We calculated the maximum zone-centre phonon frequency without LO shift, density and lattice parameter b of 7 crystals of space group P2/m that contain iodine with PET-OMat-S+D3(BJ), using UPET. The results are collected in the table.

```
crystal   max. phonon at Γ, no LO shift (cm⁻¹)  density (g/cm³)  b (Å)
MgInSe2I                                302.78              5.0  3.954
MgGaSe2I                                294.37              4.6  3.762
MgScSe2I                                291.04              4.4  3.865
ScAgI4                                  232.24              5.4  4.144
MgPb3I8                                 215.56              5.8  4.400
CaCdI4                                  202.38              4.9  4.329
SnPbI4                                  127.45              5.6  4.514
```

No crystal in the table exceeds the maximum zone-centre phonon frequency without LO shift of MgInSe2I, which is 302.78 cm⁻¹, and none falls below that of SnPbI4, which is 127.45 cm⁻¹. Crystals with a larger lattice parameter b mostly have a lower maximum zone-centre phonon frequency without LO shift. The tendency does not hold for MgInSe2I and MgGaSe2I. With 3.954 Å against 3.762 Å, MgInSe2I has the larger lattice parameter b, but with 302.78 cm⁻¹ against 294.37 cm⁻¹, its maximum zone-centre phonon frequency without LO shift is higher. The mean maximum zone-centre phonon frequency without LO shift is 296.06 cm⁻¹ for the 3 crystals that contain selenium and 194.41 cm⁻¹ for all others. Whether each of these crystals can be made is not something these calculations answer. Some of them exist only on paper.